In this exercise we work with 7 crystals of space group Amm2, whose density and band gap were computed at the PBEsol level in VASP 6.6.1. Keep in mind that the mean atomic mass follows from the formula alone.

```
crystal      density (g/cm³)  band gap (eV)  mean atomic mass (u)
MnFe3Co2Pt2           12.266          0.000                    91
TaCo3Ir3Mo            16.342          0.000                   129
FeCoNi                 9.028          0.000                    58
Ta3VSe10               5.246          0.159                    99
Si22SnC                2.656          0.202                    31
GaIn3AsP3              4.894          0.394                    73
Ba3SrHf2O8             7.313          3.470                    70
```

Band gap and density tend to move in opposite directions here, a larger band gap mostly coming with a lower density. Compare Ba3SrHf2O8 with Si22SnC. With 3.470 eV against 0.202 eV, Ba3SrHf2O8 has the larger band gap, and still its density is higher: 7.313 g/cm³ against 2.656 g/cm³.